**Calculated band gap and effective electron mass of crystals of three elements**

Consider the 9 crystals of three elements in the table below, whose band gap and effective electron mass have been obtained from PBEsol+D3(BJ) calculations run in GPAW 26.7.0. We start from structures that had already been relaxed with PBE. Unlike the other columns, the mean atomic mass needs no calculation of this kind, since it follows from the formula.

| crystal | structure | mean atomic mass (u) | band gap (eV) | electron mass (mₑ) |
|---|---|---|---|---|
| SrMgCl4 | Cmc2_1 | 42.29 | 4.6 | 0.37 |
| Na4BrCl3 | I4/mmm | 34.78 | 4.5 | 0.38 |
| SnC2O6 | C222 | 26.53 | 2.0 | 0.59 |
| MgSiAs2 | Pna2_1 | 50.56 | 1.3 | 0.37 |
| LiCuCl2 | P3m1 | 35.35 | 1.0 | 0.33 |
| SrMg2Sb2 | P-3m1 | 75.95 | 1.0 | 0.30 |
| Zn4TeSe3 | P-43m | 78.25 | 0.8 | 0.08 |
| GaInP2 | P-4m2 | 61.62 | 0.7 | 0.06 |
| Ga2InN3 | Imm2 | 49.38 | 0.6 | 0.07 |

As a rule, though not without exceptions, a larger effective electron mass goes together with a larger band gap in this table. A case that runs against it is SnC2O6, whose effective electron mass of 0.59 mₑ exceeds the 0.37 mₑ of SrMgCl4, while its band gap of 2.0 eV is smaller than the value for SrMgCl4, 4.6 eV. The effective electron mass is largest for SnC2O6, at 0.59 mₑ, and smallest for GaInP2, at 0.06 mₑ.